## Fermi velocity and density of states near the Fermi level calculated for crystals that contain zirconium

We report here the Fermi velocity and density of states near the Fermi level of 10 crystals that contain zirconium, as calculated at the PBE level in CP2K 2026.2. The crystal structures used in these calculations had previously been relaxed with PBEsol. Unlike the other columns, the mean atomic mass is obtained from the formula rather than from the calculations.

| crystal | structure | mean atomic mass (u) | mean Fermi velocity (×10⁵ m/s) | DOS within 0.2 eV of the Fermi level (states/eV per atom) |
|---|---|---|---|---|
| Zr3Si | Cu3Au type | 75.4 | 3.7 | 1.01 |
| ZrTiN2 | P4/mmm | 41.8 | 7.5 | 0.40 |
| Y2ZrNb | Pmm2 | 90.5 | 2.5 | 1.18 |
| ZrNb | P2_1/m | 92.1 | 3.2 | 1.44 |
| ZrAlSiC | P4/mmm | 39.6 | 5.7 | 0.53 |
| ZrNbCN | P4/mmm | 52.5 | 8.0 | 0.36 |
| Zr2GaBi | Amm2 | 115.3 | 3.7 | 0.36 |
| ZrTaC2 | P-6m2 | 74.0 | 3.3 | 0.67 |
| ZrWC | P3m1 | 95.7 | 2.1 | 0.55 |
| ZrMoC2 | P4/mmm | 52.8 | 6.4 | 0.42 |

Broadly speaking, the Fermi velocity and the mean atomic mass move in opposite directions: where the former is higher, the latter is usually lower. Zr2GaBi and Y2ZrNb depart from this pattern: with 3.7 ×10⁵ m/s against 2.5 ×10⁵ m/s, Zr2GaBi has the higher Fermi velocity, yet its mean atomic mass of 115.3 u is higher than the 90.5 u found for Y2ZrNb. Of the crystals considered, ZrNbCN has the highest Fermi velocity, at 8.0 ×10⁵ m/s, whereas ZrWC, at 2.1 ×10⁵ m/s, has the lowest.